The numbers in this table are calculated, not measured: maximum shift of a host atom and defect formation energy for 10 point defects in crystals that contain silicon, from r2SCAN runs in VASP 6.6.1.

```json
[
  {"crystal": "Si3Sn", "crystal structure": "Pmn2_1", "defect": "Sn vacancy, cell of 31 atoms", "max. shift of a host atom (Å)": 0.650, "defect formation energy (eV)": 3.35},
  {"crystal": "Si2GeSn", "crystal structure": "P-4m2", "defect": "Si vacancy, cell of 31 atoms", "max. shift of a host atom (Å)": 0.431, "defect formation energy (eV)": 2.13},
  {"crystal": "SiC", "crystal structure": "P3m1", "defect": "Si vacancy (site 2 of 5), cell of 39 atoms", "max. shift of a host atom (Å)": 0.322, "defect formation energy (eV)": 7.19},
  {"crystal": "Si4GeC3", "crystal structure": "P-43m", "defect": "Si-on-C antisite, cell of 32 atoms", "max. shift of a host atom (Å)": 0.311, "defect formation energy (eV)": 0.89},
  {"crystal": "Si7Sn", "crystal structure": "P-43m", "defect": "Sn vacancy, cell of 63 atoms", "max. shift of a host atom (Å)": 0.270, "defect formation energy (eV)": 3.42},
  {"crystal": "MoSi4C5", "crystal structure": "P3m1", "defect": "Si vacancy (site 1 of 4), cell of 39 atoms", "max. shift of a host atom (Å)": 0.259, "defect formation energy (eV)": 5.22},
  {"crystal": "Zn2Si2GeO8", "crystal structure": "C2/m", "defect": "O vacancy (site 4 of 4), cell of 25 atoms", "max. shift of a host atom (Å)": 0.217, "defect formation energy (eV)": 4.02},
  {"crystal": "FePdSi4", "crystal structure": "R-3m", "defect": "Pd vacancy, cell of 23 atoms", "max. shift of a host atom (Å)": 0.179, "defect formation energy (eV)": 2.86},
  {"crystal": "W2MoSi6", "crystal structure": "C222", "defect": "Si vacancy (next to 3 Mo, 5 Si and 2 W), cell of 35 atoms", "max. shift of a host atom (Å)": 0.171, "defect formation energy (eV)": 1.04},
  {"crystal": "WMoSi3Ge", "crystal structure": "P4mm", "defect": "Ge-on-Mo antisite, cell of 24 atoms", "max. shift of a host atom (Å)": 0.096, "defect formation energy (eV)": 6.03}
]
```

In this table, maximum shift of a host atom and defect formation energy don't show any clear relation. Mean maximum shift of a host atom: 0.450 Å for the 3 crystals that contain tin, 0.222 Å for all others. The Sn vacancy in Si3Sn comes out with the largest maximum shift of a host atom, 0.650 Å. The smallest maximum shift of a host atom belongs to the Ge-on-Mo antisite in WMoSi3Ge, at 0.096 Å.